The maximum gap near the Fermi level and maximum shift of a host atom of 11 point defects in crystals that contain sulfur follow. They were calculated with VASP 6.6.1, using PBE+D3(BJ).

| crystal | crystal structure | defect | max. gap near the Fermi level (eV) | max. shift of a host atom (Å) |
|---|---|---|---|---|
| Sb6Te6Se2S | Cm | S-on-Se antisite, cell of 30 atoms | 0.36 | 0.1 |
| HfPtS4 | C2/m | Hf vacancy, cell of 35 atoms | 0.54 | 0.8 |
| Ga2In2Se3S | R3m | Se vacancy (site 3 of 3), cell of 31 atoms | 0.47 | 0.3 |
| Zr2Hf2Se7S | Pm | S-on-Hf antisite (next to 6 Se), cell of 24 atoms | 0.52 | 0.1 |
| WMo3Se2S6 | Pmm2 | S-on-Mo antisite (next to 2 S and 4 Se), cell of 24 atoms | 0.27 | 0.1 |
| TiSnS4 | P3m1 | Sn vacancy, cell of 23 atoms | 0.41 | 1.1 |
| Se5S | C2 | S-on-Se antisite (site 2 of 3), cell of 36 atoms | 0.63 | 0.1 |
| In4Te2SeS | P3m1 | Te vacancy (site 2 of 2), cell of 31 atoms | 0.22 | 0.4 |
| HfPtSe2S2 | Pm | S-on-Pt antisite, cell of 24 atoms | 0.54 | 0.4 |
| WS2 | P6_3/mmc | O interstitial, +2% biaxial strain in the (0001) plane, cell of 25 atoms | 0.51 | 0.3 |
| Sb2S3 | C2/m | S-on-Sb antisite (3-fold site), cell of 30 atoms | 0.27 | 0.4 |

Of all entries, the S-on-Se antisite in Se5S has the largest maximum gap near the Fermi level: 0.63 eV. At the other end is the Te vacancy in In4Te2SeS, with 0.22 eV. Sorting by maximum gap near the Fermi level gives no clear order in the maximum shift of a host atom. The mean maximum gap near the Fermi level is 0.53 eV for the 3 crystals that contain hafnium, and 0.39 eV for the rest.